Work function and density of states near the Fermi level of films with (10-10) faces from calculation

In a series of CP2K 2026.2 calculations with rev-vdW-DF2, the work function and density of states near the Fermi level were determined for 6 films with (10-10) faces, and the table summarizes the outcome. As a preliminary step, the crystal structures had been relaxed with r2SCAN, and these structures were then used unchanged.

```
crystal         crystal structure    film  work function (eV)  DOS within 0.2 eV of the Fermi level (states/eV per atom)
Hf(10-10)                     hcp  10.9 Å                4.12                                                      1.323
CoS(10-10)              NiAs type   5.7 Å                5.33                                                      1.081
ScAgGe(10-10)               P-62m   3.9 Å                4.23                                                      1.014
BaAu5(10-10)               P6/mmm   8.0 Å                4.68                                                      0.651
HfN(10-10)              NiAs type  10.8 Å                3.79                                                      0.378
Ta5NbN6(10-10)              P-62m   9.0 Å                4.96                                                      0.358
```

Of all the crystals listed, Hf(10-10) shows the highest density of states near the Fermi level (1.323 states/eV per atom) and Ta5NbN6(10-10) the lowest (0.358 states/eV per atom). The values of density of states near the Fermi level give no useful indication of the work function within this set of crystals.